**Computed mean nearest-neighbour distance and band gap of crystals that contain tellurium**

The table below lists the mean nearest-neighbour distance and band gap of 12 crystals that contain tellurium, calculated with r2SCAN+rVV10 in the unnamed plane-wave code.

| crystal | mean nearest-neighbour distance (Å) | band gap (eV) |
|---|---|---|
| TaW3Te4Se4 (P3m1) | 2.6159 | 0.00 |
| Mg2CdHg2Te5 (C222) | 2.7990 | 1.03 |
| Ge4TeSeO2 (Pm) | 2.2122 | 0.00 |
| SnPbTeS (R3m) | 2.8668 | 0.51 |
| Re2Sn2Te7Se (P3m1) | 2.8287 | 0.00 |
| Re2WTe2Se2S2 (P3m1) | 2.5355 | 0.00 |
| ZrTe2 (Pa-3) | 2.9243 | 0.00 |
| ZnCd2Hg3Te3S3 (Cm) | 2.5275 | 0.00 |
| In6TeSe3S2 (Cm) | 2.6121 | 0.97 |
| Mo4Te3S5 (Cm) | 2.4771 | 0.69 |
| SiTe2 (CdI2 type) | 2.7128 | 0.00 |
| Mg6TeSeO12 (R-3) | 1.9019 | 3.48 |

The largest mean nearest-neighbour distance in the table belongs to ZrTe2 and the smallest mean nearest-neighbour distance to Mg6TeSeO12. In this table, the mean nearest-neighbour distance and the band gap show no clear relation.